Table of formation energy and band gap for crystals that contain rubidium

Using VASP 6.6.1 with HSE06, I obtained formation energy and band gap for 9 crystals that contain rubidium. These are listed in the table. I did not calculate the mean atomic mass. It is taken from the formula of each crystal.

| crystal | structure | mean atomic mass (u) | formation energy (eV/atom) | band gap (eV) |
|---|---|---|---|---|
| RbGaSbH | P3m1 | 69.49 | -0.38 | 1.4 |
| Cs2Rb2Br2O | I4/mmm | 87.51 | -1.48 | 1.5 |
| Rb2K2Br2O | I4/mmm | 60.71 | -1.55 | 2.1 |
| CsRbS | P4/nmm | 83.48 | -0.97 | 2.8 |
| RbKS | P4/nmm | 52.21 | -1.07 | 3.1 |
| Rb2Li2Br2O | I4/mmm | 51.52 | -1.57 | 3.3 |
| RbLiS | P4/nmm | 41.49 | -1.28 | 3.8 |
| RbCdF3 | cubic perovskite | 50.97 | -2.56 | 5.2 |
| RbReO4 | I4_1/a | 55.95 | -1.78 | 5.9 |

- The largest band gap in the table belongs to RbReO4 (5.9 eV), the smallest to RbGaSbH (1.4 eV).
- Crystals with a higher mean atomic mass mostly have a smaller band gap.
- This does not hold for RbReO4 and Rb2Li2Br2O. Although RbReO4 has the higher mean atomic mass (55.95 u against 51.52 u), its band gap of 5.9 eV is larger than that of Rb2Li2Br2O, 3.3 eV.
- A pair with similar mean atomic mass but distinct band gap is Rb2Li2Br2O (51.52 u, 3.3 eV) and RbCdF3 (50.97 u, 5.2 eV).